Crystals of space group R-3m: minimum direct gap and mean nearest-neighbour distance

This table gives the minimum direct gap and mean nearest-neighbour distance of 15 crystals of space group R-3m. The figures were calculated, using PBEsol within VASP 6.6.1. Unlike the other columns, the mean atomic mass is fixed by the formula and was not computed. Whether all of these crystals can be made is not something these calculations reveal, and some exist only on paper.

| crystal | minimum direct gap (eV) | mean atomic mass (u) | mean nearest-neighbour distance (Å) |
|---|---|---|---|
| NaLaTe2 | 2.08 | 104.27 | 3.209 |
| BaSrZrHfO6 | 3.36 | 59.07 | 2.241 |
| Rb4PdPt | 1.03 | 107.23 | 3.373 |
| SrCd3O4 | 0.54 | 61.11 | 2.391 |
| B6P | 2.42 | 13.69 | 1.762 |
| Cs4HgP2 | 1.14 | 113.45 | 3.051 |
| CaHfN2 | 1.16 | 61.65 | 2.281 |
| LiAgSb2F12 | 1.78 | 36.64 | 1.947 |
| K4LiF5 | 6.14 | 25.83 | 2.520 |
| Y2AlIn2N5 | 1.62 | 50.45 | 2.297 |
| Y2Al3N5 | 1.47 | 32.88 | 2.163 |
| NaAgCl2 | 2.48 | 50.44 | 2.747 |
| Cs4GaPCl12 | 0.72 | 58.76 | 2.517 |
| NaScF4 | 6.28 | 23.99 | 2.124 |
| Li2NbCo3O8 | 0.77 | 29.40 | 1.905 |

- The largest mean nearest-neighbour distance in the table belongs to Rb4PdPt, at 3.373 Å, and the smallest to B6P, at 1.762 Å.
- There is a tendency, rather than a strict rule, for a larger mean nearest-neighbour distance to accompany a higher mean atomic mass.
- The trend does not hold for K4LiF5 and BaSrZrHfO6. Although the mean nearest-neighbour distance of K4LiF5 is larger (2.520 Å against 2.241 Å), its mean atomic mass of 25.83 u is lower than the 59.07 u of BaSrZrHfO6.